### Band gaps of crystals of space group Amm2 that contain chlorine: calculated values

For 8 crystals of space group Amm2 that contain chlorine, the band gaps were computed at the LDA level with Quantum ESPRESSO. The values are given in the table. The crystal structures had been relaxed with rev-vdW-DF2 before these calculations. The column for mean atomic mass followed from the composition alone and did not depend on the calculations.

```
crystal    band gap (eV)  mean atomic mass (u)
Li2ICl              3.22                  44.1
KInBrCl             1.49                  67.3
Tl2ICl              1.40                 142.8
In2ICl              0.93                  98.0
InAuBrCl            0.00                 106.8
Au2ICl              0.00                 139.1
ZnNiN2Cl2           0.00                  37.2
CoNiN2Cl2           0.00                  36.1
```

Averaged over the 4 crystals that contain iodine, the band gap was 1.39 eV. The remaining crystals averaged 0.37 eV. The mean atomic mass and the band gap did not follow each other in any evident way.